# Calculated outward shift of the neighbours and gap between filled and empty levels of point defects in crystals that contain carbon

This table contains 12 point defects in crystals that contain carbon. Their outward shift of the neighbours and gap between filled and empty levels were computed with PBEsol in VASP.

\begin{tabular}{lrrrr}
\hline
crystal & crystal structure & defect & mean outward shift of neighbours (Å) & gap between filled and empty levels (eV) \\
\hline
Si4GeC5 & P3m1 & Ge-on-Si antisite (site 4 of 4), cell of 40 atoms & 0.1 & 1.6 \\
GeSiC2 & R3m & C-on-Si antisite, cell of 28 atoms & -0.2 & 1.3 \\
CsRbB2C14 & Imm2 & B vacancy, cell of 35 atoms & -0.1 & 1.0 \\
Hf2Si3C5 & P3m1 & Si-on-C antisite (site 4 of 5), cell of 30 atoms & 0.3 & 0.7 \\
SiC & R3m & Si vacancy (site 5 of 5), cell of 39 atoms & 0.3 & 0.4 \\
Si4SnC5 & P3m1 & Si-on-C antisite (site 4 of 5), cell of 40 atoms & 0.2 & 0.3 \\
Si15C & Amm2 & Si vacancy (site 8 of 11), cell of 31 atoms & 0.2 & 0.0 \\
Na2PdC2 & P-3m1 & Pd-on-Na antisite, −2\% biaxial strain in the (0001) plane, cell of 30 atoms & -0.3 & 0.0 \\
LaLuCO & R3m & Lu vacancy, cell of 27 atoms & 0.4 & 0.0 \\
Si5C3 & P-43m & C vacancy, cell of 31 atoms & 0.1 & 0.0 \\
B4C & R-3m & B vacancy (next to 5 B and 1 C), cell of 29 atoms & 0.1 & 0.0 \\
TiSiC2 & R3m & Ti vacancy, cell of 27 atoms & 0.0 & 0.0 \\
\hline
\end{tabular}

The gap between filled and empty levels and the outward shift of the neighbours vary largely independently of each other in the table.